## Mean nearest-neighbour distance and net spin moment per atom of crystals of four elements

The table lists the mean nearest-neighbour distance and net spin moment per atom of 15 crystals of four elements, calculated with PBE in VASP.

```
crystal,mean nearest-neighbour distance (Å),net moment per atom (μB)
Na2CeTe2F (Cmmm),2.8285,0.17
Sr3Ru2SnO9 (Cmmm),2.1572,0.28
Ca3VBiO7 (I4mm),2.0786,0.08
ZrTi2RuO8 (Immm),1.9871,0.17
HfFeCu6Sb4 (I4mm),2.6691,0.24
MnCoBi2Sb2 (Pm),2.6011,0.40
Cs2NaCrF6 (Fm-3m),2.2416,0.30
BaSr3Mn4O12 (P-6m2),2.0860,0.60
GaInFe2O6 (P-3m1),2.0016,0.85
CdNi4HgO8 (I-4m2),1.9837,0.28
TiTa2NbO8 (Cmmm),2.0309,0.10
Co2PdPtGe2 (P-6m2),2.5160,0.43
HfTiNb2O8 (C222),2.0250,0.10
CaLi3MnAs3 (R-3),2.4965,0.00
Y2MnAlO6 (R-3),1.9840,0.40
```

No clear relation between the mean nearest-neighbour distance and the net spin moment per atom is apparent in the table. GaInFe2O6 and CdNi4HgO8 differ little in mean nearest-neighbour distance, 2.0016 Å compared with 1.9837 Å, but considerably in net spin moment per atom, 0.85 μB compared with 0.28 μB.